# Crystals that contain indium: shear modulus, Poisson's ratio, Debye temperature and bulk modulus

Listed: 9 crystals that contain indium, with their shear modulus, Poisson's ratio, Debye temperature and bulk modulus from r2SCAN calculations in the unnamed plane-wave code.

```
crystal      structure  shear modulus (GPa)  Poisson's ratio  elastic Debye temperature (K)  bulk modulus (GPa)
InAgTeSe            P1                 19.4            0.310                          187.9               44.54
InSn         NiAs type                 10.8            0.390                          139.2               45.41
AlGa2In3Sb6       C222                 27.2            0.264                          234.8               48.50
In5Bi2P3         I-4m2                 23.5            0.303                          212.1               51.81
GaIn2As3          P3m1                 32.5            0.273                          271.0               60.62
GaInSe3       P6_3/mmc                 21.2            0.351                          222.9               64.44
GaIn2P3           P3m1                 39.1            0.272                          337.7               72.67
GaInO3             R-3                 80.9            0.323                          510.0              201.87
AlIn3N4           R-3m                114.8            0.262                          565.9              203.20
```

Range of the Poisson's ratio: from 0.262 for AlIn3N4 to 0.390 for InSn. In most cases, the crystal with the higher shear modulus has the lower Poisson's ratio. GaInO3 and AlGa2In3Sb6 go against this. GaInO3 has the higher shear modulus (80.9 GPa against 27.2 GPa), yet its Poisson's ratio is higher: 0.323 against 0.264.